## Formation energies across crystals that contain tellurium

Here are 11 crystals that contain tellurium. We calculated their formation energies with r2SCAN+D3(BJ)-ATM, using the unnamed code. The mean atomic mass is here for reference. It's fixed by the formula, not computed.

| crystal | structure | formation energy (eV/atom) | mean atomic mass (u) |
|---|---|---|---|
| Zn4Te3S | Pmm2 | -0.6277 | 85 |
| In2TeS | P3m1 | -0.5560 | 97 |
| Cd5Te4Se | R3m | -0.5651 | 115 |
| Zn5Te4Se | R3m | -0.5827 | 92 |
| TeO3 | R-3c | -0.9826 | 44 |
| Hg5Te4Se | R3m | -0.1826 | 159 |
| ZnHg2TeS2 | Imm2 | -0.4150 | 110 |
| AlGaTeSe2 | R3m | -0.5340 | 76 |
| InAgTeO | P3m1 | -0.4577 | 92 |
| Mg3Zn5Te8 | Cm | -0.7086 | 89 |
| MgZnTe2 | Pmc2_1 | -0.7721 | 86 |

- The formation energy runs from -0.9826 eV/atom for TeO3 up to -0.1826 eV/atom for Hg5Te4Se.
- Now compare the mean atomic mass with the formation energy. A higher mean atomic mass mostly comes with a higher formation energy.
- But look at Cd5Te4Se and InAgTeO. Cd5Te4Se has the higher mean atomic mass, 115 u against 92 u. Yet its formation energy is lower: -0.5651 eV/atom against -0.4577 eV/atom.
- Another exception is Zn5Te4Se and AlGaTeSe2. Of the two, Zn5Te4Se has the higher mean atomic mass, 92 u to 76 u. Yet the formation energy of Zn5Te4Se is lower, -0.5827 eV/atom to -0.5340 eV/atom.
- In the series Zn5Te4Se -0.5827 eV/atom, Cd5Te4Se -0.5651 eV/atom, Hg5Te4Se -0.1826 eV/atom, only one element changes, going down the group. And the formation energy climbs every step of the way.

Calculations like these do not show if all these crystals can be made. Some of them exist only on paper.